Values of gap between filled and empty levels and maximum atomic spin moment for a set of point defects in crystals that contain aluminium

Here are 8 point defects in crystals that contain aluminium with their gap between filled and empty levels and maximum atomic spin moment, calculated with PBE+rVV10L using VASP. All structures had been relaxed beforehand with PBEsol.

| crystal | crystal structure | defect | gap between filled and empty levels (eV) | max. spin moment of an atom (μB) |
|---|---|---|---|---|
| AlN | wurtzite | 4.17% Pb, +1% biaxial strain in the (0001) plane | 0.079 | 0.150 |
| GaAl3N4 | P-43m | N vacancy, cell of 31 atoms | 0.000 | 0.160 |
| AlBN2 | Pmc2_1 | 12.5% Hg | 0.000 | 0.199 |
| Al4Te2SeS | – | As-doped, sheet, cell of 32 atoms | 0.117 | 0.200 |
| Y2AlGaO6 | R3 | Hf-doped, cell of 40 atoms | 0.193 | 0.324 |
| Al3InO6 | R3 | Al vacancy (site 1 of 3), cell of 39 atoms | 0.000 | 0.336 |
| Sc2AlGaO6 | R3 | Sc vacancy (site 2 of 2), cell of 39 atoms | 0.000 | 0.337 |
| InAlN2 | Cm | In vacancy, +1% biaxial strain in the (10-10) plane, cell of 31 atoms | 0.127 | 0.436 |

With 0.199 μB for AlBN2 with 12.5% Hg and 0.200 μB for As-doped Al4Te2SeS, the maximum atomic spin moment is close, but the gap between filled and empty levels comes out at 0.000 eV and 0.117 eV respectively. I can't see any clear relation between the maximum atomic spin moment and the gap between filled and empty levels in this table.